## Substitution energy, change in volume per atom and maximum gap near the Fermi level of boron-doped crystals

We calculate the substitution energy, change in volume per atom and maximum gap near the Fermi level of 9 boron-doped crystals with r2SCAN, running VASP 6.6.1, and collect the results in this table.

| crystal | crystal structure | defect | substitution energy (eV) | change in volume (%) | max. gap near the Fermi level (eV) |
|---|---|---|---|---|---|
| SnO2 | P4_2/mnm | B-doped, cell of 24 atoms | 3.14 | -1.048 | 2.0 |
| HfSi4C5 | I-4 | B-doped, cell of 40 atoms | 2.05 | 1.129 | 1.6 |
| InP | zinc blende | B-doped, cell of 32 atoms | 1.53 | -4.508 | 1.1 |
| LiC | Immm | B-doped, cell of 32 atoms | 2.60 | 1.212 | 1.6 |
| TiSiC2 | R3m | B-doped, cell of 28 atoms | 2.64 | 1.111 | 0.9 |
| AlN | rock salt | B-doped, cell of 32 atoms | 3.59 | 0.544 | 3.7 |
| SiC | zinc blende | B-doped, cell of 32 atoms | 2.61 | -1.975 | 1.7 |
| ZnCuAgSiTe4 | I-4 | B-doped, cell of 32 atoms | 1.21 | -2.482 | 0.5 |
| Si4Ge5Sn | Cm | B-doped, cell of 30 atoms | 0.90 | -2.768 | 0.5 |

The mean maximum gap near the Fermi level is 1.0 eV among the 5 crystals that contain silicon and 2.1 eV among the others. In most cases, a crystal whose maximum gap near the Fermi level is larger also has a higher substitution energy. B-doped HfSi4C5 breaks the pattern relative to B-doped TiSiC2. Its maximum gap near the Fermi level is larger (1.6 eV against 0.9 eV), while its substitution energy is lower (2.05 eV against 2.64 eV).